Young's modulus and heat capacity at 300 K of crystals of space group P6_3/mmc

The table below lists the Young's modulus and heat capacity at 300 K of 16 crystals of space group P6_3/mmc, calculated with PET-OMAD-S in UPET.

| crystal | Young's modulus (GPa) | isobaric heat capacity at 300 K (J/(K·mol of atoms)) |
|---|---|---|
| Nb2AsC | 295.5 | 20.89 |
| CoAgO2 | 169.8 | 18.80 |
| ScInO3 | 164.2 | 19.83 |
| LiO | 132.0 | 19.07 |
| NaNbS2 | 119.5 | 22.44 |
| Ag | 117.9 | 25.23 |
| SrCuP | 116.8 | 23.67 |
| Hf3Be | 96.9 | 23.51 |
| Pd | 91.0 | 24.49 |
| InAgO2 | 83.6 | 20.82 |
| SrAuSb | 77.5 | 24.72 |
| KZnP | 65.5 | 23.76 |
| BaLiSb | 56.0 | 24.06 |
| BaO | 44.2 | 23.41 |
| RbAuTe | 40.5 | 25.12 |
| K3Sb | 16.5 | 26.10 |

The Young's modulus mostly falls as the heat capacity at 300 K rises. Ag does not fit this tendency. Its heat capacity at 300 K is higher than that of BaO (25.23 J/(K·mol of atoms) against 23.41 J/(K·mol of atoms)), yet its Young's modulus is higher (117.9 GPa against 44.2 GPa).